The following table contains calculated formation energy, density of states near the Fermi level and lattice parameter a for 6 crystals of space group P4/mmm that contain silicon. The calculations were done with WC in Quantum ESPRESSO.

```
crystal  formation energy (eV/atom)  DOS within 0.2 eV of the Fermi level (states/eV per atom)   a (Å)
ZrRuSi2                       -0.46                                                        0.5  3.9623
TiMoSi4                       -0.52                                                        0.3  3.1892
TiRuSi2                       -0.50                                                        0.6  3.8525
WMoSi4                        -0.49                                                        0.1  3.2088
VRuSi2                        -0.45                                                        0.8  4.2013
NbMoSi4                       -0.54                                                        0.2  3.2308
```

Crystals with a higher density of states near the Fermi level tend to have a larger lattice parameter a as well, although the trend is not without exceptions. This does not hold for TiMoSi4 and WMoSi4. Although the density of states near the Fermi level of TiMoSi4 is higher (0.3 states/eV per atom compared with 0.1 states/eV per atom), its lattice parameter a of 3.1892 Å is smaller than the 3.2088 Å of WMoSi4. Of the crystals in the table, VRuSi2 has the largest lattice parameter a (4.2013 Å) and TiMoSi4 the smallest (3.1892 Å).